9 films that contain silicon, work function and density of states near the Fermi level. All values calculated with PBE in CP2K 2026.2. All crystal structures come from a prior relaxation with PBEsol.

```
crystal        crystal structure                    film  work function (eV)  DOS within 0.2 eV of the Fermi level (states/eV per atom)
HfTi2Si6(100)                  –  7 Å, Hf at the surface               3.694                                                      0.654
Hf2GaSi(100)              Pmn2_1                   5.6 Å               4.155                                                      0.734
TiTaSi4(010)                Amm2                   5.3 Å               4.712                                                      0.627
CoNiSiGe(010)             Pmc2_1                  11.6 Å               4.302                                                      0.370
NbSi2(0001)               P6_222                   6.6 Å               4.203                                                      0.876
TiSi(001)                   Pnma                   5.0 Å               4.391                                                      1.213
Ni2SiGe(010)              Pmc2_1                  11.3 Å               4.340                                                      0.488
HfNi2Si2(100)             I4/mmm                   5.6 Å               4.705                                                      0.744
TiSi2(100)                  Fddd                   4.8 Å               3.940                                                      0.607
```

The highest density of states near the Fermi level belongs to TiSi(001), at 1.213 states/eV per atom. The lowest belongs to CoNiSiGe(010), at 0.370 states/eV per atom. In this table, density of states near the Fermi level does not follow work function in any clear way.